### Worked example: the density and mean nearest-neighbour distance of crystals of four elements

Here we look at 13 crystals of four elements. Their density and mean nearest-neighbour distance, as listed below, are results of calculations with GFN1-xTB, performed in tblite 0.8.0. Only the mean atomic mass is not a calculated quantity here, as it follows from the formula.

```
crystal      structure  density (g/cm³)  mean atomic mass (u)  mean nearest-neighbour distance (Å)
ZrSi4GeN8          R3m             4.76                    28                               1.8918
Ti3V2CN4           R3m             6.09                    31                               2.0167
Si3GeSnC5       C222_1             4.70                    34                               1.9361
Hf2TaSi9C12       P31m             5.22                    39                               1.9530
AlGa3As2P2        Amm2             4.10                    56                               2.4241
Ga8SbAsP6           Cm             4.17                    59                               2.4508
AlIn3P3N          P3m1             4.34                    60                               2.3874
Ga6As3P2N         P31m             4.67                    60                               2.3067
In3BAs2P2         Pmm2             5.18                    71                               2.3117
W2Mo2SeS7           Cm             6.81                    72                               2.4297
AlIn3As2P2         R3m             4.80                    73                               2.5055
AlGa2In2As5      I-4m2             5.24                    77                               2.4959
W3MoSe4S4        P-6m2             8.41                    91                               2.4776
```

Broadly speaking, the mean nearest-neighbour distance increases with the mean atomic mass in this set, so that a higher mean atomic mass generally means a larger mean nearest-neighbour distance. The trend does not hold for In3BAs2P2 and Ga8SbAsP6. Although the mean atomic mass of In3BAs2P2 is higher (71 u compared with 59 u), its mean nearest-neighbour distance of 2.3117 Å is smaller than the 2.4508 Å of Ga8SbAsP6.